Survey of mean nearest-neighbour distance and band gap across sheets that contain indium

This table reports calculated mean nearest-neighbour distance and band gap for 11 sheets that contain indium. All values come from PBEsol calculations performed in VASP.

\begin{tabular}{lrr}
\hline
crystal & mean nearest-neighbour distance (Å) & band gap (eV) \\
\hline
In3Sb3Te6SeS2 & 2.8378 & 0.47 \\
InCl & 2.8054 & 2.63 \\
ScInSb6Te4Se8 & 2.8048 & 0.40 \\
GaIn2Bi3Te3Se6 & 2.8026 & 0.70 \\
GaIn2Sb3Te3Se6 & 2.7792 & 0.43 \\
GaIn2As3Te3Se6 & 2.6805 & 0.51 \\
In2Sb6TeSe6S5 & 2.6770 & 0.81 \\
Ga3In3Te2Se4 & 2.5591 & 1.23 \\
Al4GaInTe2Se4 & 2.5069 & 1.64 \\
ZnIn2S4 & 2.4141 & 0.00 \\
AlInO3 & 1.9702 & 0.72 \\
\hline
\end{tabular}

The band gap ranges from 0.00 eV for ZnIn2S4 to 2.63 eV for InCl. Taken across the table, mean nearest-neighbour distance and band gap vary without any evident pattern between them. InCl and GaIn2Bi3Te3Se6 have nearly the same mean nearest-neighbour distance (2.8054 Å and 2.8026 Å), yet their band gap values differ clearly, at 2.63 eV against 0.70 eV.